### Summary of computed band gap and surface energy for films that contain aluminium

The following table contains the calculated band gap and surface energy for 11 films that contain aluminium. All values were obtained with PBE in Quantum ESPRESSO.

| crystal | crystal structure | film | band gap (eV) | surface energy (J/m²) |
|---|---|---|---|---|
| Al2InP3(100) | Cmc2_1 | 12.0 Å | 1.786 | 0.769 |
| Al2GaInN4(100) | I-4 | 9.2 Å | 0.477 | 2.420 |
| YAlGaN3(100) | P2_1 | 10.2 Å | 1.870 | 1.567 |
| AlCu2IN2(100) | I-4m2 | 7.6 Å | 0.000 | 0.019 |
| Al3GaSb2P2(11-20) | R3m | 8.3 Å | 0.950 | 0.492 |
| InAlN2(100) | Pna2_1 | 14.4 Å | 0.926 | 1.583 |
| AlGa4As5(11-20) | R3m | 4.1 Å | 1.639 | 0.458 |
| AlAs(110) | zinc blende | 6.1 Å | 0.334 | 0.755 |
| AlCoCu(11-20) | P3m1 | 5.3 Å | 0.000 | 1.465 |
| Al2Pt(100) | I4/mcm | 9.1 Å | 0.000 | 1.355 |
| AlSb(11-20) | wurtzite | 8.8 Å | 1.270 | 0.479 |

- Within this table, the band gap could not be predicted from the surface energy.
- The crystals Al2InP3(100) and AlAs(110) had nearly the same surface energy (0.769 J/m² and 0.755 J/m²) but clearly different values of band gap (1.786 eV and 0.334 eV).
- A mean surface energy of 1.591 J/m² was found for the 3 crystals that contain indium, against 0.824 J/m² for the others.
- Of the crystals in the table, Al2GaInN4(100) had the highest surface energy (2.420 J/m²) and AlCu2IN2(100) the lowest surface energy (0.019 J/m²).